Crystals of two elements: Fermi velocities from calculation

The table lists the calculated Fermi velocities of 8 crystals of two elements, obtained at the WC+SOC level with FLEUR MaX-R8.1. Before these calculations, the crystal structures had been relaxed with r2SCAN. Unlike the other columns, the mean atomic mass required no calculation beyond the formula.

| crystal | structure | mean atomic mass (u) | mean Fermi velocity (×10⁵ m/s) |
|---|---|---|---|
| NbN | NiAs type | 53.5 | 4.43 |
| NbAl | Cmmm | 59.9 | 5.47 |
| AlMo | Cmmm | 61.5 | 6.49 |
| CuRh2 | I4/mmm | 89.8 | 3.09 |
| WP | WC type | 107.4 | 6.46 |
| InAg3 | Cu3Au type | 109.6 | 12.29 |
| CuAu2 | I4/mmm | 152.5 | 10.15 |
| AuPb | NiAs type | 202.1 | 10.47 |

- The highest Fermi velocity belonged to InAg3 (12.29 ×10⁵ m/s), the lowest to CuRh2 (3.09 ×10⁵ m/s).
- The Fermi velocity and the mean atomic mass tended to go up together in this table.
- The tendency did not hold for NbAl and CuRh2. Although NbAl had the higher Fermi velocity, 5.47 ×10⁵ m/s against 3.09 ×10⁵ m/s, its mean atomic mass was lower (59.9 u against 89.8 u).